# Band gaps of crystals that contain lanthanum

We calculated the band gaps of 12 crystals that contain lanthanum with PBEsol in SIESTA. The results are collected in the table below. Before these calculations, the structures had been relaxed with r2SCAN, which is a different method. Unlike the other columns, the mean atomic mass is fixed by the formula and needs no calculation.

| crystal | structure | band gap (eV) | mean atomic mass (u) |
|---|---|---|---|
| La4Si3O12 | R-3m | 3.89 | 43.8 |
| LaB6 | Pm-3m | 0.00 | 29.1 |
| BaLaAuSi3 | Amm2 | 0.00 | 92.9 |
| LaLuB4C4 | P4/m | 0.00 | 40.5 |
| LaAlO3 | cubic perovskite | 3.41 | 42.8 |
| LaMgAlO4 | Aem2 | 2.48 | 36.3 |
| CsLaNb2O7 | P4/mmm | 1.48 | 51.8 |
| La2CoCuO6 | R-3 | 0.00 | 49.6 |
| LaNbSi2O8 | I-4m2 | 2.28 | 34.7 |
| LaLuGa2O6 | I-42m | 3.73 | 54.9 |
| LaTiO3 | cubic perovskite | 0.00 | 47.0 |
| LaLuAl2O6 | P-3m1 | 3.20 | 46.4 |

The 9 crystals that contain oxygen have a mean band gap of 2.27 eV. The mean for the other crystals is 0.00 eV. There is no clear trend linking the band gap to the mean atomic mass in this set of crystals.